Crystals of space group Pm-3n compared by formation energy, lattice parameter a and density

Here 11 crystals of space group Pm-3n are set side by side by their formation energy, lattice parameter a and density. Every value was computed with PET-MAD-S 1.6 using UPET.

| crystal | formation energy (eV/atom) | a (Å) | density (g/cm³) |
|---|---|---|---|
| V3Sb | -0.2599 | 4.91 | 7.7 |
| Nb3Al | -0.2297 | 5.19 | 7.2 |
| Nb3In | -0.0598 | 5.32 | 8.7 |
| Ti3Sb | -0.4551 | 5.20 | 6.3 |
| Ti3Ir | -0.6432 | 5.00 | 8.9 |
| MgNb3 | 0.2632 | 5.30 | 6.8 |
| Nb3Au | -0.1234 | 5.22 | 11.1 |
| Ta3Au | -0.0400 | 5.21 | 17.4 |
| Ta3Sb | -0.1652 | 5.27 | 15.1 |
| Nb3Ga | -0.2478 | 5.18 | 8.3 |
| Nb3Rh | -0.3074 | 5.14 | 9.3 |

There is a general trend linking the two properties. Crystals whose formation energy is higher mostly have a lattice parameter a that is larger too. The comparison between V3Sb and Ti3Sb breaks the pattern. The formation energy is -0.2599 eV/atom for V3Sb and -0.4551 eV/atom for Ti3Sb, but the lattice parameter a of V3Sb, 4.91 Å, is smaller than the 5.20 Å found for Ti3Sb. V3Sb has the smallest lattice parameter a in the table (4.91 Å), and Nb3In the largest (5.32 Å). Averaged over the 6 crystals that contain niobium, the lattice parameter a comes to 5.22 Å. The remaining crystals average 5.12 Å. The series Nb3Al 5.19 Å, Nb3Ga 5.18 Å, Nb3In 5.32 Å shows no steady trend in the lattice parameter a as one element is swapped for its heavier group neighbours.